For 10 crystals of space group P4/mmm that contain oxygen, the band gaps were calculated with PBEsol using FLEUR, and the results are given below. Before these calculations, all structures had been relaxed with PBE. The column of mean atomic mass is derived from the formula alone and involves no calculation.

| crystal | mean atomic mass (u) | band gap (eV) |
|---|---|---|
| LaLuAl2O6 | 46.4 | 3.1 |
| Sr2ZrNbO6 | 45.5 | 0.0 |
| BaTi2PbO6 | 53.6 | 1.8 |
| CdNiO2 | 50.8 | 0.0 |
| Ba2TaAlO6 | 57.9 | 0.9 |
| K2TaNbO6 | 44.8 | 1.5 |
| Ba2MnNiO6 | 48.4 | 0.0 |
| LaLuGa2O6 | 54.9 | 3.1 |
| TaFePb2O6 | 74.7 | 0.0 |
| BaSrTi2O6 | 41.7 | 1.7 |

The band gap and the mean atomic mass show no clear relation in this table.